Lattice parameter a, maximum zone-centre phonon frequency without LO shift and density for crystals with the wurtzite structure

We calculated the lattice parameter a, maximum zone-centre phonon frequency without LO shift and density of 13 crystals with the wurtzite structure with PET-MAD-S 1.6+D3(BJ), using UPET, and the results are listed below. We list the mean atomic mass for reference. It is obtained from the formula alone.

<table>
<tr><th>crystal</th><th>a (Å)</th><th>max. phonon at Γ, no LO shift (cm⁻¹)</th><th>mean atomic mass (u)</th><th>density (g/cm³)</th></tr>
<tr><td>InSb</td><td>4.5804</td><td>179</td><td>118</td><td>5.712</td></tr>
<tr><td>ZnTe</td><td>4.2802</td><td>186</td><td>96</td><td>5.729</td></tr>
<tr><td>CdSe</td><td>4.3136</td><td>189</td><td>96</td><td>5.606</td></tr>
<tr><td>AgCl</td><td>4.2346</td><td>213</td><td>72</td><td>4.518</td></tr>
<tr><td>InAs</td><td>4.2814</td><td>214</td><td>95</td><td>5.628</td></tr>
<tr><td>ZnSe</td><td>3.9765</td><td>215</td><td>72</td><td>5.354</td></tr>
<tr><td>AuCl</td><td>3.4301</td><td>303</td><td>116</td><td>8.985</td></tr>
<tr><td>CdS</td><td>4.1476</td><td>306</td><td>72</td><td>4.804</td></tr>
<tr><td>ZnS</td><td>3.7880</td><td>341</td><td>49</td><td>4.192</td></tr>
<tr><td>LiCl</td><td>3.8481</td><td>381</td><td>21</td><td>1.764</td></tr>
<tr><td>ZnO</td><td>3.2226</td><td>552</td><td>41</td><td>5.782</td></tr>
<tr><td>GaN</td><td>3.1728</td><td>691</td><td>42</td><td>6.169</td></tr>
<tr><td>BN</td><td>2.5359</td><td>1151</td><td>12</td><td>3.524</td></tr>
</table>

If you compare pairs of crystals, the one with the higher maximum zone-centre phonon frequency without LO shift mostly has the smaller lattice parameter a. The tendency does not hold for LiCl and AuCl. The maximum zone-centre phonon frequency without LO shift of LiCl is 381 cm⁻¹ and that of AuCl is 303 cm⁻¹, but the lattice parameter a of LiCl (3.8481 Å) is larger than that of AuCl (3.4301 Å). The series ZnO 3.2226 Å, ZnS 3.7880 Å, ZnSe 3.9765 Å, ZnTe 4.2802 Å shows a steady rise in lattice parameter a as one element moves down its group.